Calculations with PET-MAD-S 1.6+D3(BJ) in UPET gave mean nearest-neighbour distance and density for 11 crystals that contain carbon. The table collects the results. The column of mean atomic mass needs no calculation. The formula fixes it.

| crystal | mean atomic mass (u) | mean nearest-neighbour distance (Å) | density (g/cm³) |
|---|---|---|---|
| SiC (P3m1) | 20 | 1.8795 | 3.2 |
| Si3GeSnC3 (Cm) | 39 | 1.9936 | 4.7 |
| GeC (zinc blende) | 42 | 1.9719 | 6.0 |
| VAlC2 (R3m) | 25 | 1.8938 | 3.6 |
| Si6SnC7 (R3m) | 27 | 1.8898 | 4.0 |
| H4SeCN2 (Pmc2_1) | 15 | 1.1616 | 2.2 |
| TiSi3C4 (P3m1) | 23 | 1.8983 | 3.4 |
| SiPbC2 (R3m) | 65 | 1.9700 | 7.7 |
| H15C14SO (P-1) | 7 | 1.1672 | 1.3 |
| C5Br4 (P2_1/c) | 42 | 1.6092 | 3.3 |
| CO2 (P4_12_12) | 15 | 1.3689 | 3.3 |

A higher density mostly goes with a larger mean nearest-neighbour distance. This is a tendency, not a strict rule. One exception is Si6SnC7. Its density of 4.0 g/cm³ exceeds the 3.4 g/cm³ of TiSi3C4. Its mean nearest-neighbour distance, 1.8898 Å, is nevertheless smaller than the 1.8983 Å of TiSi3C4. The mean nearest-neighbour distance is largest for Si3GeSnC3 (1.9936 Å). It is smallest for H4SeCN2 (1.1616 Å).

A calculated crystal need not be one that can be made. Several of these exist only on paper.